# Computed ionisation energy, band gap and electron affinity of films that contain aluminium

Using VASP at the PBE+D3(BJ) level, we obtain the ionisation energy, band gap and electron affinity of 20 films that contain aluminium, listed in the table. We first relax all structures with PBE and then run the calculations on them.

```
crystal	crystal structure	film	ionisation energy (eV)	band gap (eV)	electron affinity (eV)
ZnAlInO4(11-20)	R3m	8.2 Å	6.05	1.64	4.42
InAlN2(100)	Pna2_1	14.4 Å	5.23	0.92	4.31
Al5As2P3(11-20)	R3m	5.9 Å	5.45	0.37	5.08
Al2GaAs3(100)	Imm2	8.1 Å	5.23	1.15	4.09
Al2O3(0001)	R-3c	4.4 Å	5.56	3.30	2.26
AlBiO3(11-20)	R3c	10.8 Å	5.73	2.37	3.36
AlIn2SbAs2(11-20)	P3m1	8.7 Å	4.92	0.97	3.95
AlGa2Sb2As(010)	Imm2	4.3 Å	4.91	1.06	3.85
AlInO3(001)	C2/m	5.9 Å	6.44	1.03	5.41
GaAlN2(010)	Cm	7.9 Å	5.70	2.07	3.63
AlGa2As3(11-20)	P3m1	10.2 Å	5.05	0.83	4.22
Al2AsP(11-20)	R3m	9.9 Å	5.48	0.89	4.58
AlN(110)	zinc blende	9.3 Å	5.66	2.53	3.13
LaAlO3(100)	I4/mcm	10.8 Å	6.14	3.76	2.38
GaAlAs2(11-20)	R3m	4.1 Å	5.42	1.74	3.68
AlInSbP(11-20)	P3m1	8.5 Å	4.87	0.94	3.93
Al4AsP3(11-20)	R3m	9.8 Å	5.56	0.94	4.62
LiAlO2(001)	P4_12_12	7.9 Å	6.28	3.76	2.52
AlGaPN(11-20)	R3m	8.7 Å	4.64	0.27	4.37
Al3Ga2As3P2(100)	Imm2	4.0 Å	5.61	1.94	3.67
```

The ionisation energy spans from 4.64 eV for AlGaPN(11-20) to 6.44 eV for AlInO3(001). Crystals with a higher ionisation energy mostly have a larger band gap as well.

A case that does not fit is the comparison of AlInO3(001) (ionisation energy 6.44 eV, band gap 1.03 eV) with Al2O3(0001) (ionisation energy 5.56 eV, band gap 3.30 eV), where the higher ionisation energy is accompanied by a smaller band gap. The mean ionisation energy is 6.03 eV among the 6 crystals that contain oxygen and 5.27 eV among the others.